Calculated values (r2SCAN, VASP) of the mean nearest-neighbour distance and band gap are tabulated for 18 crystals that contain sulfur. The column of mean atomic mass was obtained from the formula alone.

```
crystal     structure  mean nearest-neighbour distance (Å)  band gap (eV)  mean atomic mass (u)
RbGaS2           C2/c                               2.5879            3.6                 54.83
LuYS3             R32                               2.6800            2.9                 72.01
AlGaTeS2           Cc                               2.3390            2.4                 57.69
La3AgSiS7        P6_3                               2.4296            2.3                 64.76
In2SeS4          I4/m                               2.5070            2.1                 62.41
Cd6SeS5            Cm                               2.5558            1.5                 76.14
VCu3SeS3          R3m                               2.2476            1.1                 52.09
CsRbCu2S4        C2/m                               2.5062            1.1                 59.21
Cd6Te3SeS2         Cm                               2.6459            0.9                100.03
NaNbS2       P6_3/mmc                               2.5856            0.8                 45.00
KNaAg4S3           Cm                               2.6304            0.2                 65.53
PbSeS            Ima2                               2.5149            0.2                106.08
Mg3PbS4         Pm-3m                               2.7316            0.0                 51.04
SiSeS          P4/mbm                               2.4386            0.0                 46.37
Ti5Se2S2         C2/m                               2.5073            0.0                 51.27
Nb2Mo2SeS5         Pm                               2.4342            0.0                 61.70
Cu3SbS4         I-42m                               2.3071            0.0                 55.08
SnS2             Pbcn                               2.5271            0.0                 60.94
```

The largest mean nearest-neighbour distance in the table is found for Mg3PbS4 (2.7316 Å), the smallest for VCu3SeS3 (2.2476 Å). The mean atomic mass is of no clear help in judging the mean nearest-neighbour distance for these crystals.

Whether each of these crystals can actually be made is not established by such calculations, and some are known only on paper.